Computed band gaps of crystals of three elements

The band gaps in the following table were computed in the unnamed plane-wave code with HISS, for 9 crystals of three elements. The crystal structures were relaxed beforehand with a different method, HSE06. I added the mean atomic mass for comparison. It comes from the formula, not from the calculations.

| crystal | band gap (eV) | mean atomic mass (u) |
|---|---|---|
| SrB2C2 (I4/mcm) | 1.1 | 26.7 |
| SrMg2As2 (P-3m1) | 2.2 | 57.2 |
| PbZrO3 (Imma) | 3.6 | 69.3 |
| ScVO4 (I4_1/a) | 4.8 | 26.6 |
| NiMoO4 (Cmcm) | 5.2 | 36.4 |
| CoAs2O6 (P-31m) | 5.5 | 33.9 |
| ScNbO4 (I4_1/a) | 5.9 | 33.6 |
| LuNbO4 (I4_1/a) | 6.3 | 55.3 |
| CaWO4 (I4_1/a) | 6.6 | 48.0 |

In this table, the mean atomic mass and the band gap are not related in any clear way. The smallest band gap belongs to SrB2C2, at 1.1 eV. The largest belongs to CaWO4, at 6.6 eV. Compare SrB2C2 and ScVO4. Their mean atomic masses are 26.7 u and 26.6 u, nearly equal, but their band gaps are 1.1 eV and 4.8 eV.